Computed effective electron mass, maximum zone-centre phonon frequency without LO shift, minimum optical phonon frequency and minimum direct gap of crystals that contain aluminium

We computed effective electron mass, maximum zone-centre phonon frequency without LO shift, minimum optical phonon frequency and minimum direct gap with LDA in CP2K 2026.2 for 18 crystals that contain aluminium, and the table gives the results.

| crystal | structure | electron mass (mₑ) | max. phonon at Γ, no LO shift (cm⁻¹) | min. optical phonon at Γ (cm⁻¹) | minimum direct gap (eV) |
|---|---|---|---|---|---|
| AlBN2 | P-4m2 | 0.408 | 961.7 | 435.5 | 3.01 |
| AlInO3 | R3c | 0.301 | 687.6 | 148.8 | 2.45 |
| AlPN2 | C2/m | 0.568 | 980.1 | 135.5 | 1.66 |
| Al3P2N | I-4m2 | 0.250 | 543.8 | 127.2 | 0.85 |
| YAlO3 | Imma | 0.751 | 776.3 | 123.4 | 4.33 |
| AlBSbAs | R3m | 0.312 | 611.9 | 79.0 | 1.41 |
| Al3AsP2 | P3m1 | 0.319 | 441.7 | 78.2 | 2.41 |
| AlGa2P3 | P3m1 | 0.354 | 448.6 | 72.2 | 1.85 |
| ScAlP2 | P3m1 | 0.793 | 394.2 | 69.2 | 1.67 |
| AlGa2SbP2 | Imm2 | 0.169 | 413.6 | 68.6 | 0.71 |
| Al3Sb2As | Imm2 | 0.353 | 350.0 | 67.2 | 1.16 |
| AlGaCu2O4 | P-3m1 | 0.549 | 799.0 | 67.2 | 2.30 |
| AlGa2As3 | P3m1 | 0.048 | 371.9 | 56.0 | 0.76 |
| Al4SbAs3 | R3m | 0.349 | 383.2 | 49.2 | 0.86 |
| AlIn4AsP4 | Imm2 | 0.062 | 406.6 | 48.0 | 0.67 |
| AlB3P2N2 | P-6m2 | 0.346 | 1169.9 | 44.7 | 0.56 |
| GaAlSb2 | Pmn2_1 | 0.143 | 320.9 | 40.7 | 0.48 |
| Al2Cd2Se5 | P-3m1 | 0.117 | 460.5 | 35.5 | 0.30 |

- The minimum direct gap and the effective electron mass move in the same direction for most of these crystals, with a larger minimum direct gap generally meaning a larger effective electron mass.
- The tendency does not hold for AlInO3 and AlPN2. The minimum direct gap is 2.45 eV for AlInO3 and 1.66 eV for AlPN2, while the effective electron mass is 0.301 mₑ and 0.568 mₑ respectively, so the effective electron mass of AlInO3 is smaller.
- Likewise, when we compare AlBN2 with ScAlP2, we see a larger minimum direct gap for AlBN2 (3.01 eV vs. 1.67 eV) together with a smaller effective electron mass (0.408 mₑ vs. 0.793 mₑ).
- The 3 crystals that contain oxygen have a mean effective electron mass of 0.534 mₑ, and the others one of 0.306 mₑ.